## Mean nearest-neighbour distance, density and effective electron mass of crystals that contain tellurium

Below are 12 crystals that contain tellurium with their mean nearest-neighbour distance, density and effective electron mass. The values come from revPBE+D3 calculations run in SIESTA 5.4.2. No calculation lies behind the mean atomic mass. It follows directly from the formula.

```
crystal        structure  mean nearest-neighbour distance (Å)  density (g/cm³)  mean atomic mass (u)  electron mass (mₑ)
Mg6Te2SeS3          P31m                               2.5152              3.0                  48.0                 0.3
MgZn2Te2Se          P3m1                               2.6143              4.8                  81.5                 0.1
MgCd2Te2Se          P3m1                               2.7019              5.0                  97.2                 0.1
Zn6Te2SeS3          P31m                               2.3840              5.0                  68.6                 0.2
ZnBe2CdTeSe3          Cm                               2.3316              5.3                  70.0                 0.2
ZnBe2CdTe2Se2         Cm                               2.3734              5.4                  76.1                 0.2
ZnBe2CdTe3Se          Cm                               2.4123              5.5                  82.2                 0.2
ZnBe2CdTe4            Cm                               2.5090              5.6                  88.3                 0.2
Zn2CdTe3          C222_1                               2.6941              5.6                 104.3                 0.1
Cd3HgTe3S           Imm2                               2.6616              6.2                 119.1                 0.1
Cd3HgTe3S           Ima2                               2.6583              6.2                 119.1                 0.1
BiSbTe2S             R3m                               2.9721              6.6                 123.6                 0.2
```

The density ranges from 3.0 g/cm³ for Mg6Te2SeS3 to 6.6 g/cm³ for BiSbTe2S. In most pairs of crystals, the one with the higher density also has the higher mean atomic mass. Compare ZnBe2CdTe2Se2 with MgCd2Te2Se. With 5.4 g/cm³ against 5.0 g/cm³, ZnBe2CdTe2Se2 has the higher density. Its mean atomic mass, however, is lower, at 76.1 u against 97.2 u. The lower density of MgCd2Te2Se comes from the space its atoms occupy. They need 32.04 Å³ each, compared with 23.43 Å³ for ZnBe2CdTe2Se2, and this outweighs their greater mass. Of the crystals listed, 3 contain magnesium. Their mean density is 4.3 g/cm³, while the remaining crystals average 5.7 g/cm³.